Computed defect formation energy, outward shift of the neighbours and maximum shift of a host atom across a set of point defects in crystals that contain nitrogen

This table reports the defect formation energy, outward shift of the neighbours and maximum shift of a host atom of 8 point defects in crystals that contain nitrogen, calculated with PET-OMAD-S+D3(BJ) using UPET 0.3.1.

```
crystal     crystal structure                                               defect  defect formation energy (eV)  mean outward shift of neighbours (Å)  max. shift of a host atom (Å)
GaInN2                    R3m  N vacancy (next to 3 Ga and 1 In), cell of 27 atoms                          2.16                                  0.01                            0.3
ZrSi3Ge2N8                 Cc    Si-on-Ge antisite (site 2 of 2), cell of 28 atoms                         -2.51                                 -0.08                            0.1
Al6As3PN2                P31m                  Al-on-As antisite, cell of 36 atoms                          2.46                                  0.04                            0.5
ScInN2                   R-3m           N vacancy (next to 6 In), cell of 31 atoms                          1.51                                  0.00                            0.0
GaIn2N3                    Pm            N vacancy (site 4 of 6), cell of 23 atoms                          1.77                                 -0.02                            0.2
Si3Ge3N8                 R-3m    Ge-on-Si antisite (6-fold site), cell of 28 atoms                          2.56                                  0.06                            0.1
YSc4GaN6                 P2/m            N vacancy (site 3 of 4), cell of 23 atoms                          4.54                                  0.06                            0.1
AlGa6P4N3                 R3m            P vacancy (site 1 of 4), cell of 41 atoms                          1.53                                 -0.28                            0.4
```

A similar defect formation energy does not guarantee a similar outward shift of the neighbours: the N vacancy in ScInN2 and the P vacancy in AlGa6P4N3 have 1.51 eV and 1.53 eV, respectively, but 0.00 Å and -0.28 Å. In most cases, a higher defect formation energy goes together with a larger outward shift of the neighbours. One deviation concerns the N vacancy in GaIn2N3 and the N vacancy in ScInN2, where the defect formation energy is higher for the N vacancy in GaIn2N3 (1.77 eV, compared with 1.51 eV for the N vacancy in ScInN2) but the outward shift of the neighbours of the N vacancy in GaIn2N3 (-0.02 Å) is smaller than that of the N vacancy in ScInN2 (0.00 Å). All defects are treated as neutral. Their energies are given for atoms exchanged with the pure elements.